**Worked example with point defects in crystals that contain molybdenum: maximum shift of a host atom and outward shift of the neighbours**

Below you will find 9 point defects in crystals that contain molybdenum. Their maximum shift of a host atom and outward shift of the neighbours were calculated with EAM, and LAMMPS was the program used.

```
crystal     crystal structure                                                                 defect  max. shift of a host atom (Å)  mean outward shift of neighbours (Å)
W2Mo                CdI2 type                                     Mo-on-W antisite, cell of 27 atoms                           0.01                                  0.00
WMo                      Imma                                     W-on-Mo antisite, cell of 36 atoms                           0.01                                  0.00
ZrMo2                I4_1/amd  Zr vacancy, −0.8% biaxial strain in the (001) plane, cell of 23 atoms                           0.03                                  0.00
AgMo3                    P2/m                                    Mo-on-Ag antisite, cell of 24 atoms                           0.05                                 -0.02
TaMo3                    R-3m                                           Ta vacancy, cell of 31 atoms                           0.06                                 -0.05
TaW6Mo                   P2/m                                           Ta vacancy, cell of 31 atoms                           0.08                                 -0.06
W3Mo                     P2/m                                           Mo vacancy, cell of 31 atoms                           0.08                                 -0.06
TaCo3Ni3Mo               Amm2                                    Co-on-Mo antisite, cell of 32 atoms                           0.09                                 -0.03
Ta4WMo5                P4/mmm                             Mo vacancy (site 1 of 3), cell of 39 atoms                           0.10                                 -0.10
```

Of the crystals listed, 4 contain tantalum. Their mean maximum shift of a host atom is 0.08 Å, while the others have a mean of 0.04 Å. Next, compare outward shift of the neighbours and maximum shift of a host atom. In this table, a larger outward shift of the neighbours usually goes along with a smaller maximum shift of a host atom. Looking closely, the Co-on-Mo antisite in TaCo3Ni3Mo and the Ta vacancy in TaW6Mo do not fit the pattern. The outward shift of the neighbours is -0.03 Å for the Co-on-Mo antisite in TaCo3Ni3Mo and -0.06 Å for the Ta vacancy in TaW6Mo, while the maximum shift of a host atom is 0.09 Å for the Co-on-Mo antisite in TaCo3Ni3Mo and 0.08 Å for the Ta vacancy in TaW6Mo, so the maximum shift of a host atom of the Co-on-Mo antisite in TaCo3Ni3Mo is larger.